Computed surface energy and mean nearest-neighbour distance of films with (100) faces

Using MACE with MACE-MPA-0, we computed the surface energy and mean nearest-neighbour distance of 17 films with (100) faces. The results are listed in the table.

| crystal | crystal structure | film | surface energy (J/m²) | mean nearest-neighbour distance (Å) |
|---|---|---|---|---|
| HfTi2(100) | C2/m | 21.2 Å | 2.0 | 2.87 |
| CuAuSn(100) | I4/mmm | 6.1 Å | 0.7 | 2.71 |
| TiGa3(100) | I4/mmm | 5.6 Å | 1.3 | 2.71 |
| HfSi(100) | Pnma | 17.0 Å | 2.3 | 2.55 |
| PtGe(100) | Pnma | 11.5 Å | 1.2 | 2.50 |
| KNi2Sb2P2(100) | Immm | 15.7 Å | 0.6 | 2.46 |
| MgCuS2(100) | C2/m | 10.0 Å | 0.3 | 2.39 |
| Al2AsP(100) | Pmn2_1 | 7.9 Å | 0.7 | 2.36 |
| NiPtSi2(100) | Pmn2_1 | 5.2 Å | 1.6 | 2.33 |
| SrHf2PbO6(100) | I-42m | 5.7 Å | 0.9 | 2.08 |
| WMoB2(100) | I-4m2 | 4.7 Å | 3.3 | 2.05 |
| YNbO4(100) | P2_1 | 10.4 Å | 0.8 | 2.02 |
| PtIrO4(100) | Cmmm | 9.7 Å | 0.9 | 1.99 |
| HfTiO4(100) | Pmma | 5.8 Å | 0.7 | 1.93 |
| TaCrO4(100) | Pmn2_1 | 6.1 Å | 1.2 | 1.85 |
| MgZn4O5(100) | I-4 | 3.6 Å | 1.6 | 1.85 |
| CO2(100) | P4_12_12 | 6.1 Å | −0.6 | 1.30 |

The mean nearest-neighbour distance and the surface energy did not appear to be related in any clear way. At the top end, the mean nearest-neighbour distance of HfTi2(100) was 2.87 Å. At the bottom end was CO2(100), with a mean nearest-neighbour distance of 1.30 Å. SrHf2PbO6(100) (2.08 Å) and WMoB2(100) (2.05 Å) were nearly matched in mean nearest-neighbour distance, but not in surface energy, where SrHf2PbO6(100) had 0.9 J/m² and WMoB2(100) had 3.3 J/m².